Table of bulk modulus and mean nearest-neighbour distance for crystals of space group R-3

Calculated bulk modulus and mean nearest-neighbour distance are given below for 7 crystals of space group R-3. All values were obtained with LDA using CP2K 2026.2.

| crystal | bulk modulus (GPa) | mean nearest-neighbour distance (Å) |
|---|---|---|
| MgTiO3 | 184.79 | 1.89 |
| MgGeO3 | 183.81 | 1.88 |
| MgSnO3 | 157.16 | 2.02 |
| CaPbO3 | 122.91 | 2.14 |
| La2SnPbO6 | 99.38 | 2.15 |
| Si | 89.63 | 2.34 |
| KSbO3 | 79.35 | 2.12 |

As a rule, though not always, a higher bulk modulus comes with a smaller mean nearest-neighbour distance. The tendency does not hold for La2SnPbO6 and KSbO3. Although La2SnPbO6 has a higher bulk modulus (99.38 GPa, against 79.35 GPa for KSbO3), its mean nearest-neighbour distance of 2.15 Å is larger than the 2.12 Å of KSbO3. Splitting the table, the 3 crystals that contain magnesium give a mean bulk modulus of 175.25 GPa, while the others give 97.82 GPa. In terms of bulk modulus, MgTiO3 comes top with 184.79 GPa and KSbO3 bottom with 79.35 GPa.